For 7 crystals of two elements we calculated the refractive index at 193 nm, refractive index at 589 nm and formation energy with PBEsol, running GPAW 26.7.0, and the results are summarised below.

```
crystal  structure  refractive index at 193 nm  refractive index at 589 nm  formation energy (eV/atom)
SnSe     rock salt                         1.3                         4.5                     -0.4410
Ta2Cu3      P4/nmm                         1.4                         2.3                      0.0806
NiGe          Pnma                         1.1                         3.1                     -0.3789
CaH2      fluorite                         1.9                         2.2                     -0.5745
Nb3Si        Pm-3n                         1.8                         3.6                     -0.4272
ZnS      rock salt                         1.5                         3.5                     -0.5626
BaO      NiAs type                         2.5                         2.4                     -2.5366
```

The formation energy ranges from -2.5366 eV/atom for BaO to 0.0806 eV/atom for Ta2Cu3. On the whole, the refractive index at 193 nm is lower where the formation energy is higher. The tendency does not hold for Ta2Cu3 against SnSe: the formation energy is higher for Ta2Cu3 (0.0806 eV/atom against -0.4410 eV/atom), whereas its refractive index at 193 nm is higher (1.4 against 1.3).